## Computed maximum atomic spin moment, maximum shift of a host atom and outward shift of the neighbours: point defects in crystals that contain molybdenum

The maximum atomic spin moment, maximum shift of a host atom and outward shift of the neighbours of 12 point defects in crystals that contain molybdenum in this table come from PBEsol calculations in the unnamed plane-wave code.

```
crystal      crystal structure                                                     defect  max. spin moment of an atom (μB)  max. shift of a host atom (Å)  mean outward shift of neighbours (Å)
CoMoTeO6                     –           O vacancy (1-fold site), sheet, cell of 35 atoms                               2.4                            3.0                                  0.21
Ba3SrMo4O16                 P1                 Mo vacancy (site 3 of 4), cell of 23 atoms                               0.9                            2.1                                 −0.05
Fe2MoB4                   Immm                  B vacancy (5-fold site), cell of 34 atoms                               1.2                            0.1                                 −0.05
CaMo2PbO8                  I-4                 Mo vacancy (site 2 of 2), cell of 23 atoms                               0.7                            0.7                                  0.50
WMoO6                     P4cc                               Mo vacancy, cell of 31 atoms                               0.3                            1.8                                 −0.41
CrAlMoC                 P6_3mc                        Al-on-Mo antisite, cell of 32 atoms                               0.5                            0.1                                 −0.02
GaMo4S8                  F-43m                        Ga-on-Mo antisite, cell of 26 atoms                               0.0                            0.2                                  0.03
GaMo4Se4S4                  Cm  Mo vacancy (next to 3 Mo, 3 S and 3 Se), cell of 25 atoms                               0.2                            0.3                                 −0.05
CrMo3N4                  P-3m1                               Cr vacancy, cell of 31 atoms                               0.8                            0.1                                  0.04
Sr2AlMoO6                Fm-3m                        Al-on-Mo antisite, cell of 40 atoms                               0.1                            0.1                                  0.01
TaCo3Ni3Mo                Amm2                        Co-on-Mo antisite, cell of 32 atoms                               1.9                            0.0                                 −0.02
WMoSe4                       –                        Mo vacancy, sheet, cell of 35 atoms                               0.2                            0.1                                 −0.04
```

Of all crystals here, the O vacancy in CoMoTeO6 has the largest maximum atomic spin moment and the Ga-on-Mo antisite in GaMo4S8 the smallest. Between the maximum atomic spin moment and the outward shift of the neighbours of these crystals no clear connection appears.